# Calculated volume per atom, Debye temperature, longitudinal speed of sound and minimum optical phonon frequency of crystals of space group I4/mmm

The table below lists the volume per atom, Debye temperature, longitudinal speed of sound and minimum optical phonon frequency of 14 crystals of space group I4/mmm, all calculated with SevenNet-l3i5 in SevenNet.

```
crystal     volume per atom (Å³)  elastic Debye temperature (K)  longitudinal speed of sound (km/s)  min. optical phonon at Γ (cm⁻¹)
Ag3W                       17.45                         226.44                               3.884                             76.6
Ti2N2O                     14.38                         425.65                               8.265                            173.3
CoNi3                      10.84                         508.28                               6.430                            158.3
Mg3Cu2O5                    9.57                         589.44                               7.231                             82.9
AlPd7                      15.19                         289.93                               4.796                             89.7
Zr2TiN2O                   11.48                         530.87                               7.395                            109.0
Eu3In2O5F2                 15.92                         292.59                               4.653                           −109.2
Mg4CdO5                    10.66                         631.15                               7.535                             96.1
K2Na2I2O                   32.39                         163.70                               3.025                             11.9
Cd4CF4                     14.29                         239.23                               3.963                            −52.7
InNi3                      13.00                         324.29                               4.824                            126.2
AlIr7                      14.41                         324.31                               4.972                             81.7
HfTa2C3                    11.67                         504.39                               6.072                            103.0
Al2Co2Pt                   12.43                         354.32                               5.229                             82.4
```

The minimum optical phonon frequency ranges from −109.2 cm⁻¹ for Eu3In2O5F2 to 173.3 cm⁻¹ for Ti2N2O. Crystals with a higher minimum optical phonon frequency tend to have a higher longitudinal speed of sound as well. Among the departures from this tendency is InNi3. Its minimum optical phonon frequency of 126.2 cm⁻¹ exceeds the 82.9 cm⁻¹ of Mg3Cu2O5, whereas its longitudinal speed of sound (4.824 km/s) is lower than the 7.231 km/s found for Mg3Cu2O5. The comparison of CoNi3 with Mg4CdO5 gives a further case of this kind. With a minimum optical phonon frequency of 158.3 cm⁻¹, CoNi3 lies above Mg4CdO5 at 96.1 cm⁻¹, and still its longitudinal speed of sound (6.430 km/s) is lower than that of Mg4CdO5 (7.535 km/s). Although the minimum optical phonon frequency of Mg3Cu2O5 (82.9 cm⁻¹) is close to that of AlIr7 (81.7 cm⁻¹), the longitudinal speed of sound is quite different: 7.231 km/s for Mg3Cu2O5 against 4.972 km/s for AlIr7.

The table reports imaginary phonon frequencies as negative numbers. Wherever such a value appears, the structure is not stable in the form that was computed.